# Mean nearest-neighbour distance, elastic constant C12 and longitudinal speed of sound of crystals of space group R3m, calculated values

The table below gives the mean nearest-neighbour distance, elastic constant C12 and longitudinal speed of sound of 13 crystals of space group R3m, all calculated with PET-OMat-S in UPET 0.3.1.

```
crystal     mean nearest-neighbour distance (Å)  C12 (GPa)  longitudinal speed of sound (km/s)
GdYPt2Bi2                                2.9177         56                                3.50
Cd4HgTe4Se                               2.8141         26                                3.03
MgMnTe2                                  2.7601         30                                3.55
InAuSb2                                  2.7454         38                                2.74
SrTiNi2Bi2                               2.6195         44                                3.61
Li2CdSiGe2                               2.5624         40                                4.23
LiInS2                                   2.4273         30                                3.99
CdNiS2                                   2.3003         55                                4.09
Al4As2PN                                 2.2370         71                                6.16
ZrHf2Ti2N5                               2.2048        148                                6.91
ScInN2                                   2.1291         97                                6.12
Na2Ta3MnO8                               2.0869        118                                4.74
NbSiC2                                   1.9694        107                                7.74
```

Crystals with a higher elastic constant C12 mostly have a higher longitudinal speed of sound as well, though not without exceptions. Not every pair follows the tendency. GdYPt2Bi2 has a higher elastic constant C12 than Li2CdSiGe2 (56 GPa against 40 GPa), yet its longitudinal speed of sound of 3.50 km/s is lower than the 4.23 km/s of Li2CdSiGe2. Of the crystals in the table, ZrHf2Ti2N5 has the highest elastic constant C12, 148 GPa, and Cd4HgTe4Se the lowest elastic constant C12, 26 GPa.